## Work function and density of states near the Fermi level across a set of films with (100) faces

Below, work function and density of states near the Fermi level for 9 films with (100) faces. All of it was calculated in VASP 6.6.1 at the r2SCAN level. The atoms sit where a prior PBEsol relaxation put them.

| crystal | crystal structure | film | work function (eV) | DOS within 0.2 eV of the Fermi level (states/eV per atom) |
|---|---|---|---|---|
| TaMo(100) | Cmmm | 6.4 Å | 3.88 | 1.56 |
| FeCoNi(100) | I4mm | 3.7 Å | 4.12 | 0.81 |
| TiAg(100) | P4/nmm | 7.2 Å | 3.53 | 0.81 |
| Ti4CN(100) | I-4m2 | 4.2 Å | 3.54 | 0.75 |
| TiCoSi(100) | Pnma | 9.1 Å | 4.92 | 0.68 |
| Al6Co2RhRu3(100) | P2/m | 18.6 Å | 4.79 | 0.55 |
| Al3Co2(100) | C2/m | 11.1 Å | 4.08 | 0.52 |
| NiPtSiGe(100) | Pmn2_1 | 5.3 Å | 4.75 | 0.48 |
| SiC(100) | Ama2 | 4.3 Å | 4.93 | 0.19 |

Looking at density of states near the Fermi level, the range runs from 0.19 states/eV per atom for SiC(100) up to 1.56 states/eV per atom for TaMo(100). Crystals with a larger work function tend to have a lower density of states near the Fermi level, though not in every case. TiCoSi(100) breaks this: its work function is larger than that of Al3Co2(100), 4.92 eV against 4.08 eV, yet its density of states near the Fermi level is higher, 0.68 states/eV per atom against 0.52 states/eV per atom.